We compute the mean nearest-neighbour distance and density of states near the Fermi level of 11 crystals of space group Pm-3n with SCAN, using VASP 6.6.1, and collect the results in the table. The formula alone fixes the mean atomic mass, so the calculations do not affect it.

| crystal | mean atomic mass (u) | mean nearest-neighbour distance (Å) | DOS within 0.2 eV of the Fermi level (states/eV per atom) |
|---|---|---|---|
| Ta3Sb | 166.2 | 2.698 | 0.32 |
| GaMo3 | 89.4 | 2.539 | 0.44 |
| Mo3Ge | 90.1 | 2.535 | 0.49 |
| Nb3Ir | 117.7 | 2.635 | 0.56 |
| Cr3Si | 46.0 | 2.295 | 0.64 |
| Zr3Hg | 118.6 | 2.860 | 0.72 |
| Ti3Au | 85.1 | 2.599 | 0.87 |
| Zr3Au | 117.7 | 2.820 | 0.91 |
| Ta3Au | 185.0 | 2.656 | 1.34 |
| Nb3Ga | 87.1 | 2.649 | 1.38 |
| Nb3In | 98.4 | 2.723 | 1.44 |

The mean nearest-neighbour distance ranges from 2.295 Å for Cr3Si to 2.860 Å for Zr3Hg. A larger mean nearest-neighbour distance tends to go with a higher mean atomic mass in this set. An exception is Zr3Au, whose mean nearest-neighbour distance of 2.820 Å is larger than that of Ta3Au (2.656 Å), while its mean atomic mass, 117.7 u, is lower than that of Ta3Au, 185.0 u. Despite a similar mean nearest-neighbour distance, 2.656 Å for Ta3Au and 2.649 Å for Nb3Ga, the two differ clearly in the mean atomic mass: 185.0 u against 87.1 u.